The table lists the maximum atomic spin moment, surface energy and mean nearest-neighbour distance of 10 films that contain nickel, all calculated with PBEsol in VASP 6.6.1.

```json
[
  {"crystal": "Ni2Cu3(110)", "crystal structure": "I4/mmm", "film": "5.3 Å", "max. spin moment of an atom (μB)": 0.39, "surface energy (J/m²)": 2.20, "mean nearest-neighbour distance (Å)": 2.449},
  {"crystal": "NiCu3(010)", "crystal structure": "C2/m", "film": "3.8 Å", "max. spin moment of an atom (μB)": 0.48, "surface energy (J/m²)": 2.11, "mean nearest-neighbour distance (Å)": 2.399},
  {"crystal": "NiCu(11-20)", "crystal structure": "R-3m", "film": "7.4 Å", "max. spin moment of an atom (μB)": 0.52, "surface energy (J/m²)": 2.40, "mean nearest-neighbour distance (Å)": 2.396},
  {"crystal": "Ni6Pt(100)", "crystal structure": "C2/m", "film": "10.0 Å", "max. spin moment of an atom (μB)": 0.74, "surface energy (J/m²)": 2.70, "mean nearest-neighbour distance (Å)": 2.429},
  {"crystal": "NiPd(10-10)", "crystal structure": "R-3m", "film": "6.1 Å", "max. spin moment of an atom (μB)": 0.87, "surface energy (J/m²)": 2.02, "mean nearest-neighbour distance (Å)": 2.461},
  {"crystal": "Fe3Ni2(100)", "crystal structure": "C2/m", "film": "5.7 Å", "max. spin moment of an atom (μB)": 2.62, "surface energy (J/m²)": 2.50, "mean nearest-neighbour distance (Å)": 2.329},
  {"crystal": "Fe2Ni3Ru(110)", "crystal structure": "P4/mmm", "film": "3.5 Å", "max. spin moment of an atom (μB)": 2.89, "surface energy (J/m²)": 2.67, "mean nearest-neighbour distance (Å)": 2.374},
  {"crystal": "FeNi(11-20)", "crystal structure": "WC type", "film": "8.6 Å", "max. spin moment of an atom (μB)": 2.95, "surface energy (J/m²)": 2.61, "mean nearest-neighbour distance (Å)": 2.419},
  {"crystal": "FeNi2Pt(110)", "crystal structure": "Pmmm", "film": "4.2 Å", "max. spin moment of an atom (μB)": 2.98, "surface energy (J/m²)": 2.05, "mean nearest-neighbour distance (Å)": 2.437},
  {"crystal": "MnNiSb(110)", "crystal structure": "half-Heusler", "film": "10.3 Å", "max. spin moment of an atom (μB)": 3.76, "surface energy (J/m²)": 1.44, "mean nearest-neighbour distance (Å)": 2.472}
]
```

Plot surface energy against maximum atomic spin moment for this set and you get a scatter without an obvious trend. MnNiSb(110) has the largest maximum atomic spin moment in the table, 3.76 μB, while Ni2Cu3(110) has the smallest, 0.39 μB. Compare FeNi(11-20) and FeNi2Pt(110): the maximum atomic spin moment is almost equal (2.95 μB against 2.98 μB), the surface energy is not (2.61 J/m² against 2.05 J/m²). Split the table: the 3 crystals that contain copper average 0.46 μB in maximum atomic spin moment, the remaining ones 2.40 μB.